For this table I ran GPAW with PBE on 12 films that contain oxygen and took their net spin moment per atom, electron affinity, ionisation energy and surface energy from the output.

| crystal | crystal structure | film | net moment per atom (μB) | electron affinity (eV) | ionisation energy (eV) | surface energy (J/m²) |
|---|---|---|---|---|---|---|
| MnZnTeO(11-20) | P3m1 | 5.9 Å | 1.25 | 4.091 | 4.77 | 0.00 |
| MnZnSO(11-20) | P3m1 | 3.6 Å | 1.25 | 3.569 | 4.06 | 0.32 |
| CrAuO2(11-20) | R-3m | 4.6 Å | 0.75 | 4.274 | 4.45 | 1.25 |
| BaFe2P2O8(100) | P-1 | 12.1 Å | 0.62 | 4.404 | 4.47 | 0.42 |
| YCrO3(100) | Pnma | 5.6 Å | 0.60 | 3.337 | 3.93 | 1.36 |
| MgNiO2(10-10) | R-3m | 3.5 Å | 0.50 | 4.260 | 4.80 | 1.51 |
| VCrO4(110) | I4_1md | 4.6 Å | 0.50 | 5.550 | 5.94 | 0.53 |
| TiNiO3(0001) | R-3 | 9.2 Å | 0.40 | 4.785 | 5.32 | 0.73 |
| VPO4(100) | I-4 | 7.9 Å | 0.33 | 6.287 | 6.75 | 0.65 |
| TiTaO4(010) | Cmmm | 3.4 Å | 0.17 | 5.249 | 5.54 | 0.78 |
| HfVO4(010) | Pc | 9.9 Å | 0.17 | 4.529 | 4.68 | 1.22 |
| MgCu2O3(100) | Pmmn | 8.1 Å | 0.00 | 4.455 | 4.61 | 0.69 |

BaFe2P2O8(100) and MgCu2O3(100) have nearly the same electron affinity (4.404 eV and 4.455 eV), but their net spin moments per atom differ clearly: 0.62 μB and 0.00 μB. There is a loose tendency for crystals with a larger electron affinity to have a smaller net spin moment per atom. I'd point out VCrO4(110) and MgCu2O3(100) as a counterexample. VCrO4(110) has an electron affinity of 5.550 eV and MgCu2O3(100) one of 4.455 eV, while their net spin moments per atom are 0.50 μB and 0.00 μB, so the net spin moment per atom of VCrO4(110) is larger.